## Calculated minimum direct gap, electron affinity and ionisation energy for films that contain nitrogen

This file covers 10 films that contain nitrogen. Their minimum direct gap, electron affinity and ionisation energy are results of calculations with HSE06@PBE in GPAW, not measured values. The crystal structures were relaxed beforehand with PBEsol.

| crystal | crystal structure | film | minimum direct gap (eV) | electron affinity (eV) | ionisation energy (eV) |
|---|---|---|---|---|---|
| GeSnN2(010) | Ima2 | 3.8 Å | 2.0 | 3.7 | 5.45 |
| GaBN2(11-20) | R3m | 4.3 Å | 2.1 | 3.9 | 5.90 |
| AlIn3N4(10-10) | – | 12 Å, Al at the surface | 1.1 | 4.8 | 5.90 |
| GaInN2(100) | Pmn2_1 | 5.0 Å | 1.6 | 4.5 | 6.14 |
| Al3InN4(11-20) | P3m1 | 8.0 Å | 2.5 | 3.6 | 6.14 |
| InAlN2(100) | Pna2_1 | 14.3 Å | 2.3 | 4.0 | 6.15 |
| B4PN3(010) | Cm | 6.8 Å | 3.7 | 3.0 | 6.22 |
| AlGaInN3(100) | P2_1 | 14.7 Å | 2.6 | 3.8 | 6.39 |
| CsCNO(100) | Pnma | 3.9 Å | 5.7 | 1.2 | 6.86 |
| AlAsN2O(010) | Cc | 11.6 Å | 3.6 | 3.7 | 7.30 |

- Values of the minimum direct gap lie between 1.1 eV, for AlIn3N4(10-10), and 5.7 eV, for CsCNO(100).
- Crystals with a larger electron affinity tend to have a smaller minimum direct gap, although the relation is not strict.
- InAlN2(100) and GeSnN2(010) run against the tendency: with an electron affinity of 4.0 eV against 3.7 eV, InAlN2(100) has the larger electron affinity, whereas its minimum direct gap, 2.3 eV against 2.0 eV, is larger.
- The 5 crystals that contain indium have a mean minimum direct gap of 2.0 eV, compared with 3.4 eV for the others.